Collected below are the mean nearest-neighbour distance, density of states near the Fermi level, density and formation energy of 10 crystals of three elements, obtained from PBE calculations carried out with VASP.

| crystal | mean nearest-neighbour distance (Å) | DOS within 0.2 eV of the Fermi level (states/eV per atom) | density (g/cm³) | formation energy (eV/atom) |
|---|---|---|---|---|
| Al2NiCu (P4/mmm) | 2.5253 | 0.238 | 5.8 | -0.4492 |
| Al3InCu2 (Fmm2) | 2.5987 | 0.363 | 5.5 | -0.0629 |
| NbWC (P3m1) | 2.1493 | 0.367 | 12.0 | -0.3407 |
| Zn3Cu3P4 (P-43m) | 2.3790 | 0.374 | 5.0 | 0.0307 |
| Zn3Ni3Sn2 (Pmm2) | 2.5653 | 0.447 | 8.4 | -0.0451 |
| Mn2HN (R-3m) | 1.9657 | 0.473 | 6.8 | -0.1797 |
| ZrNbO4 (P-4m2) | 2.0598 | 0.652 | 6.2 | -2.8663 |
| GaNi6Bi (Pmm2) | 2.5353 | 0.808 | 10.2 | -0.0493 |
| Ti3Al3Ru2 (Pmm2) | 2.6244 | 0.811 | 5.9 | -0.4795 |
| InCo4P (P-6m2) | 2.3828 | 1.525 | 8.6 | 0.1547 |

Within this set, InCo4P shows the highest formation energy and ZrNbO4 the lowest. Across these crystals, density of states near the Fermi level and formation energy appear to vary independently of one another.